Table of maximum zone-centre phonon frequency without LO shift, volume per atom and formation energy for crystals of space group Cmmm that contain tin

Here we give the maximum zone-centre phonon frequency without LO shift, volume per atom and formation energy of 9 crystals of space group Cmmm that contain tin. The values come from r2SCAN calculations in the unnamed code. The mean atomic mass is not a calculated result. It follows from the formula.

\begin{tabular}{lrrrr}
\hline
crystal & max. phonon at Γ, no LO shift (cm⁻¹) & volume per atom (Å³) & formation energy (eV/atom) & mean atomic mass (u) \\
\hline
Si2SnCO8 & 973 & 8.804 & -1.512 & 26 \\
TiSi2SnO8 & 869 & 9.465 & -2.621 & 29 \\
Si2GeSnO8 & 892 & 9.183 & -2.259 & 31 \\
SnSiO4 & 858 & 9.850 & -2.233 & 35 \\
SiGeSn2O8 & 834 & 10.248 & -2.013 & 39 \\
HfSi2SnO8 & 872 & 9.999 & -2.673 & 40 \\
HfSiSn2O8 & 822 & 11.036 & -2.496 & 48 \\
SiSn2PbO8 & 786 & 11.313 & -1.806 & 50 \\
In3Sn & 109 & 26.638 & 0.053 & 116 \\
\hline
\end{tabular}

The volume per atom ranges from 8.804 Å³ for Si2SnCO8 to 26.638 Å³ for In3Sn. As a rule, the volume per atom is larger where the mean atomic mass is higher. The rule does not always hold. Compare Si2GeSnO8 and TiSi2SnO8: mean atomic mass 31 u and 29 u, volume per atom 9.183 Å³ and 9.465 Å³. Here the crystal with the higher mean atomic mass has the smaller volume per atom, against the trend.